For 18 crystals that contain indium, we calculated the minimum direct gap and formation energy with TPSS, using VASP, and collect the results in the following table.

| crystal | structure | minimum direct gap (eV) | formation energy (eV/atom) |
|---|---|---|---|
| Ba2TaInO6 | P4/mmm | 2.00 | -2.69 |
| Sc2GaInO6 | P-6m2 | 2.63 | -2.60 |
| LiInO2 | I4_1/amd | 2.52 | -1.78 |
| Ga3InO6 | Cm | 1.85 | -1.77 |
| Sc5InN6 | P2/m | 0.57 | -1.63 |
| YSc2InN4 | R-3m | 1.62 | -1.37 |
| Sc2AlInN4 | R3m | 1.67 | -1.21 |
| Sc2GaInS6 | P-6m2 | 0.32 | -1.14 |
| ScInN2 | Pmc2_1 | 2.06 | -0.80 |
| YInN2 | R3m | 0.71 | -0.68 |
| Al2Ga3InP6 | P3m1 | 1.08 | -0.43 |
| Ga5InN6 | P3m1 | 0.64 | -0.37 |
| AlInAsP | P3m1 | 0.89 | -0.34 |
| GaInAsP | Pmm2 | 0.28 | -0.26 |
| Al2In2SbAs3 | Pm | 0.47 | -0.26 |
| AlInSbP | P-4m2 | 0.25 | -0.18 |
| GaInN2 | Pmc2_1 | 0.33 | -0.18 |
| GaInN2 | R-3m | 0.73 | 0.10 |

The largest minimum direct gap in the table belongs to Sc2GaInO6, with 2.63 eV, and the smallest minimum direct gap to AlInSbP, with 0.25 eV. Looking down the table, one sees that the formation energy mostly runs opposite to the minimum direct gap: crystals with a larger minimum direct gap usually have a lower formation energy. A comparison of GaInN2 (R-3m) with Sc2GaInS6 runs against this tendency: GaInN2 (R-3m) has a larger minimum direct gap (0.73 eV against 0.32 eV), and yet its formation energy, 0.10 eV/atom, is higher than the -1.14 eV/atom of Sc2GaInS6.

Not all of these crystals are necessarily possible to make. Calculations like these cannot settle that, and some are known only on paper.